**Table of band gaps, crystals that contain zinc**

The table gives band gaps of 10 crystals that contain zinc. These are calculated values, obtained with r2SCAN-L in VASP. Geometry relaxation was done with a different method, r2SCAN, before these calculations. The mean atomic mass is not a calculated result. It follows from the formula.

```
crystal     structure  mean atomic mass (u)  band gap (eV)
TiZnO3            R-3                 32.25            3.2
ZnGeO3            R-3                 37.20            2.8
ZnS          wurtzite                 48.72            2.5
ZnSnO3            R-3                 46.42            1.8
Zn4S3O         P6_3mc                 46.71            1.7
InGaZnO4          R3m                 44.85            1.4
Zn2SO          Pmc2_1                 44.70            1.3
Cu2ZnSnS4         I-4                 54.93            0.3
Zn2Ge2Sb3P         C2                 84.03            0.3
BaZn3Ga          I4mm                 80.64            0.0
```

The trend is negative. Crystals whose mean atomic mass is higher usually show a smaller band gap. ZnS and Zn2SO do not fit. With 48.72 u against 44.70 u, ZnS has the higher mean atomic mass. Its band gap, 2.5 eV, is nonetheless larger than that of Zn2SO, 1.3 eV. The 6 crystals that contain oxygen have a mean band gap of 2.0 eV. The others average 0.8 eV. The band gap of TiZnO3 is the largest in the set (3.2 eV). The band gap of BaZn3Ga is the smallest (0.0 eV).